Table of surface energy, work function and mean nearest-neighbour distance for films with (001) faces

The following table contains calculated values: the surface energy, work function and mean nearest-neighbour distance of 12 films with (001) faces, obtained with PBEsol in GPAW.

```
crystal,crystal structure,film,surface energy (J/m²),work function (eV),mean nearest-neighbour distance (Å)
GeO2(001),I4_1/amd,11.4 Å,1.94,6.696,1.890
AlAu2(001),I4/mmm,13.1 Å,1.44,4.887,2.725
NiCu2(001),Immm,11.2 Å,2.00,4.702,2.456
Ga3Os(001),P4_2/mnm,16.9 Å,2.13,4.640,2.460
GeC(001),rock salt,10.8 Å,0.87,4.584,2.142
MoGe2(001),I4/mmm,8.2 Å,1.70,4.457,2.649
AuSn4(001),Ccce,9.7 Å,0.60,4.412,2.779
InBi(001),P4/nmm,14.7 Å,0.30,4.370,3.069
Al(001),fcc,12.0 Å,1.08,4.286,2.832
Ti4ZnAs4Se(001),I4/mmm,7.6 Å,0.75,4.151,2.481
In(001),fcc,21.1 Å,0.48,4.086,3.269
YS(001),rock salt,16.4 Å,0.70,2.449,2.666
```

In general, a larger mean nearest-neighbour distance goes together with a lower surface energy. Compare AlAu2(001) with Ti4ZnAs4Se(001). The mean nearest-neighbour distance is larger for AlAu2(001) (2.725 Å, against 2.481 Å), while the surface energy of AlAu2(001) is higher (1.44 J/m², against 0.75 J/m²). With mean nearest-neighbour distance values of 2.725 Å and 2.779 Å, AlAu2(001) and AuSn4(001) are close in this respect. Their surface energies, 1.44 J/m² and 0.60 J/m², are not.